Ionisation energy, electron affinity and band gap of films that contain phosphorus

Each row holds one of 10 films that contain phosphorus, with its ionisation energy, electron affinity and band gap as calculated by LDA in VASP. The crystal structures come from an earlier relaxation with PBEsol.

```
crystal           crystal structure    film  ionisation energy (eV)  electron affinity (eV)  band gap (eV)
NaLi5P2(11-20)                 P3m1   8.6 Å                   3.718                     2.7          0.992
AlGa2In2P5(010)                Imm2   6.0 Å                   5.375                     5.2          0.161
AlIn2AsP2(11-20)               P3m1   6.1 Å                   5.481                     5.0          0.498
NaPN2(110)                    I-42d   7.0 Å                   5.490                     2.6          2.848
Ga4InP5(11-20)                  R3m   7.8 Å                   5.503                     4.4          1.121
AlGaIn2P4(010)                   Cm  10.0 Å                   5.559                     4.2          1.340
BP(10-10)                  wurtzite   5.5 Å                   5.619                     4.8          0.857
Al3As2P(100)                  I-4m2   7.9 Å                   5.638                     4.6          1.078
AlGaPN(11-20)                  P3m1   3.5 Å                   5.843                     3.4          2.451
AlPS4(100)                      I-4   5.5 Å                   6.284                     3.6          2.721
```

NaPN2(110) has the largest band gap in the table, at 2.848 eV, and AlGa2In2P5(010) has the smallest, at 0.161 eV. A larger band gap generally goes with a smaller electron affinity in this table. Compare AlGaIn2P4(010) with NaLi5P2(11-20): AlGaIn2P4(010) has a larger band gap (1.340 eV against 0.992 eV), and still its electron affinity is larger (4.2 eV against 2.7 eV).